# Volume per atom and Debye temperature: results for crystals that contain tin

For 10 crystals that contain tin, volume per atom and Debye temperature were calculated with PET-OMAD-S using UPET 0.3.1. The results are listed below. Unlike the other columns, mean atomic mass follows from the formula alone.

| crystal | structure | mean atomic mass (u) | volume per atom (Å³) | elastic Debye temperature (K) |
|---|---|---|---|---|
| ZrSn3O8 | R-3 | 47.9 | 11.3 | 542.73 |
| Si2Ge3SnN8 | Pm | 36.1 | 12.2 | 570.88 |
| SiGe4SnN8 | Pm | 39.2 | 12.5 | 524.37 |
| Sn3N4 | P6_3 | 58.9 | 16.6 | 321.46 |
| Nb5Sn3 | I4/mcm | 102.6 | 19.0 | 372.59 |
| Si4GeSn | C222_1 | 50.6 | 22.5 | 384.88 |
| SiGe9Sn2 | Cm | 76.6 | 24.3 | 287.83 |
| Cd4SnTe4Se | R3m | 115.8 | 26.7 | 196.23 |
| SiSn | P3m1 | 73.4 | 26.9 | 274.05 |
| GeSn4Te5 | I4 | 118.5 | 30.0 | 187.16 |

Volume per atom and Debye temperature tend to move in opposite directions: where volume per atom is larger, Debye temperature is usually lower. Si4GeSn and Sn3N4 do not fit this pattern. Volume per atom is larger for Si4GeSn (22.5 Å³ against 16.6 Å³), while its Debye temperature is higher (384.88 K against 321.46 K). The highest Debye temperature in the table belongs to Si2Ge3SnN8 at 570.88 K, the lowest to GeSn4Te5 at 187.16 K.

The calculations do not establish that all listed crystals can be made. Some exist only on paper.